Each of the 7 crystals of space group Pm that contain germanium in the table was calculated with PBE in the unnamed code, and the table gives the resulting density of states near the Fermi level, lattice parameter b, volume per atom and lattice parameter c.

| crystal | DOS within 0.2 eV of the Fermi level (states/eV per atom) | b (Å) | volume per atom (Å³) | c (Å) |
|---|---|---|---|---|
| Co3PdSi2Ge2 | 0.42 | 3.246 | 13.32 | 6.13 |
| Ni3PtSi3Ge | 0.33 | 3.452 | 13.42 | 5.83 |
| Pd3PtSiGe3 | 0.26 | 3.603 | 16.29 | 6.25 |
| PdPtSiGe | 0.26 | 3.639 | 16.00 | 6.15 |
| NiPdSiGe | 0.29 | 3.461 | 14.40 | 6.05 |
| PtIr3SiGe3 | 0.33 | 3.581 | 15.81 | 6.32 |
| PdRu3Si2Ge2 | 0.44 | 3.081 | 14.64 | 6.53 |

Averaged over the 4 crystals that contain platinum, the density of states near the Fermi level is 0.30 states/eV per atom, while the remaining crystals average 0.38 states/eV per atom. On the whole, density of states near the Fermi level and lattice parameter b move in opposite directions here: where the density of states near the Fermi level is higher, the lattice parameter b is mostly smaller. A departure from this pattern is seen for PtIr3SiGe3 and NiPdSiGe. Their densities of states near the Fermi level are 0.33 states/eV per atom and 0.29 states/eV per atom, so PtIr3SiGe3 has the higher density of states near the Fermi level, but the lattice parameters b are 3.581 Å and 3.461 Å, so the lattice parameter b of PtIr3SiGe3 is larger.